We calculated the mean nearest-neighbour distance and minimum optical phonon frequency of 11 crystals that contain ruthenium with SevenNet-l3i5 in SevenNet. The table collects the results.

```json
[
  {"crystal": "TaRuCN", "structure": "P6_3mc", "mean nearest-neighbour distance (Å)": 2.0493, "min. optical phonon at Γ (cm⁻¹)": -53},
  {"crystal": "TiRuPb2O6", "structure": "I4/m", "mean nearest-neighbour distance (Å)": 2.1240, "min. optical phonon at Γ (cm⁻¹)": -29},
  {"crystal": "KLaRu2O6", "structure": "P4/mmm", "mean nearest-neighbour distance (Å)": 2.1375, "min. optical phonon at Γ (cm⁻¹)": 41},
  {"crystal": "HfRuSn2O6", "structure": "Fm-3m", "mean nearest-neighbour distance (Å)": 2.1684, "min. optical phonon at Γ (cm⁻¹)": -169},
  {"crystal": "CaZrRuPbO6", "structure": "F-43m", "mean nearest-neighbour distance (Å)": 2.1715, "min. optical phonon at Γ (cm⁻¹)": -177},
  {"crystal": "TaRuPb2O6", "structure": "Fm-3m", "mean nearest-neighbour distance (Å)": 2.1778, "min. optical phonon at Γ (cm⁻¹)": -91},
  {"crystal": "Fe7Ru", "structure": "Im-3m", "mean nearest-neighbour distance (Å)": 2.4724, "min. optical phonon at Γ (cm⁻¹)": 20},
  {"crystal": "TiIrRu2Si4", "structure": "Pm", "mean nearest-neighbour distance (Å)": 2.4795, "min. optical phonon at Γ (cm⁻¹)": 102},
  {"crystal": "Al4CuRu", "structure": "I422", "mean nearest-neighbour distance (Å)": 2.5640, "min. optical phonon at Γ (cm⁻¹)": 109},
  {"crystal": "CuRu3", "structure": "R-3m", "mean nearest-neighbour distance (Å)": 2.6813, "min. optical phonon at Γ (cm⁻¹)": 80},
  {"crystal": "IrRu", "structure": "WC type", "mean nearest-neighbour distance (Å)": 2.6971, "min. optical phonon at Γ (cm⁻¹)": 132}
]
```

The mean nearest-neighbour distance is largest for IrRu (2.6971 Å) and smallest for TaRuCN (2.0493 Å). In general, the mean nearest-neighbour distance is larger for crystals whose minimum optical phonon frequency is higher. One exception is TaRuCN, whose minimum optical phonon frequency (-53 cm⁻¹) is higher than that of CaZrRuPbO6 (-177 cm⁻¹) while its mean nearest-neighbour distance (2.0493 Å) is smaller than that of CaZrRuPbO6 (2.1715 Å). Likewise, KLaRu2O6 has a higher minimum optical phonon frequency than TaRuPb2O6 (41 cm⁻¹ vs. -91 cm⁻¹) but a smaller mean nearest-neighbour distance (2.1375 Å vs. 2.1778 Å). Where a frequency is negative, it stands for an imaginary mode, and the structure is then not stable in this form.